**Results for point defects in crystals that contain antimony: defect formation energy and maximum gap near the Fermi level**

For 6 point defects in crystals that contain antimony, the table gives the defect formation energy and maximum gap near the Fermi level as calculated with PBEsol in VASP.

| crystal | crystal structure | defect | defect formation energy (eV) | max. gap near the Fermi level (eV) |
|---|---|---|---|---|
| BiSbTe3 | – | Te-on-Sb antisite, sheet, cell of 20 atoms | 0.96 | 0.289 |
| Al2SbAs | P3m1 | As interstitial, cell of 37 atoms | 1.79 | 0.282 |
| Bi5SbTe8Se | – | Se-on-Te antisite (site 2 of 8), sheet, cell of 30 atoms | -0.14 | 0.664 |
| Ta2NbSbO10 | Cm | O interstitial, cell of 29 atoms | 0.45 | 2.274 |
| Al3Tl3SbAs2P3 | P31m | As-on-Tl antisite (next to 1 As and 3 P), cell of 36 atoms | 0.63 | 0.311 |
| Al6Sb3As2P | Pm | As-on-Al antisite (site 4 of 6), cell of 48 atoms | 1.54 | 0.251 |

In most cases, where the maximum gap near the Fermi level is larger, the defect formation energy is lower. The As interstitial in Al2SbAs and the As-on-Al antisite in Al6Sb3As2P depart from this pattern. The maximum gap near the Fermi level is larger for the As interstitial in Al2SbAs (0.282 eV) than for the As-on-Al antisite in Al6Sb3As2P (0.251 eV), yet the defect formation energy of the As interstitial in Al2SbAs, at 1.79 eV, is higher than the 1.54 eV found for the As-on-Al antisite in Al6Sb3As2P.

No crystal here exceeds the As interstitial in Al2SbAs in defect formation energy, and none falls below the Se-on-Te antisite in Bi5SbTe8Se. Taking the 3 crystals that contain aluminium as a group, their mean defect formation energy is 1.32 eV, against 0.42 eV for all others. Each defect is neutral, and its energy is stated for exchange of atoms with the pure elements.